# Crystals that contain sulfur: net spin moments per atom

For 7 crystals that contain sulfur, the net spin moments per atom were calculated with r2SCAN using the unnamed code. The results are given below. The geometries used here had been relaxed with PBE. The column of mean atomic mass follows from composition alone.

| crystal | structure | mean atomic mass (u) | net moment per atom (μB) |
|---|---|---|---|
| FeAuSO | Cmme | 75.22 | 0.000 |
| La2NiS4 | I4/mmm | 66.39 | 0.151 |
| MnS | NiAs type | 43.50 | 0.000 |
| ZnCr2S4 | spinel | 42.52 | 0.857 |
| CaFe2S4 | I4_1/amd | 40.00 | 0.000 |
| MnS2 | Fd-3m | 39.69 | 0.999 |
| LiMn4CuS8 | F-43m | 39.05 | 0.993 |

Averaged over the 3 crystals that contain manganese, the net spin moment per atom is 0.664 μB, against 0.252 μB for the rest. As a rule, though with exceptions, the crystals with a larger net spin moment per atom have a lower mean atomic mass. The tendency does not hold for La2NiS4 and CaFe2S4. Although La2NiS4 has the larger net spin moment per atom, 0.151 μB compared with 0.000 μB, its mean atomic mass of 66.39 u is higher than the 40.00 u of CaFe2S4.